Results for films with (111) faces: minimum direct gap and mean nearest-neighbour distance

The table below lists the minimum direct gap and mean nearest-neighbour distance of 15 films with (111) faces, calculated with r2SCAN in VASP.

\begin{tabular}{lrrrr}
\hline
crystal & crystal structure & film & minimum direct gap (eV) & mean nearest-neighbour distance (Å) \\
\hline
Mg3P2(111) & Pn-3m & 13.9 Å & 1.68 & 2.5432 \\
Ag2O(111) & Pn-3m & 5.4 Å & 0.84 & 2.0626 \\
Si3F(111) & – & 9 Å, H-capped, F at the surface & 1.61 & 1.9800 \\
CaCl2(111) & fluorite & 3.8 Å & 5.85 & 2.9431 \\
Ca2Si(111) & antifluorite & 8.3 Å & 1.14 & 3.0958 \\
Cs2PtI6(111) & Fm-3m & 13.0 Å & 1.01 & 2.9926 \\
Rb2SnBr6(111) & Fm-3m & 18.4 Å & 1.83 & 2.8651 \\
K2S(111) & antifluorite & 8.5 Å & 2.60 & 3.2041 \\
K2PtBr6(111) & Fm-3m & 17.3 Å & 1.49 & 2.7233 \\
SrF2(111) & fluorite & 9.9 Å & 7.28 & 2.4956 \\
Cs2SeBr6(111) & Fm-3m & 18.5 Å & 2.20 & 2.8650 \\
Li2O(111) & antifluorite & 5.3 Å & 3.33 & 1.9708 \\
K2Te(111) & antifluorite & 14.3 Å & 2.60 & 3.5288 \\
Cu2O(111) & Pn-3m & 7.3 Å & 0.75 & 1.8374 \\
Rb2PtI6(111) & Fm-3m & 12.9 Å & 0.91 & 2.9589 \\
\hline
\end{tabular}

I see no clear relation between the mean nearest-neighbour distance and the minimum direct gap in this table. The minimum direct gap ranges from 0.75 eV for Cu2O(111) to 7.28 eV for SrF2(111).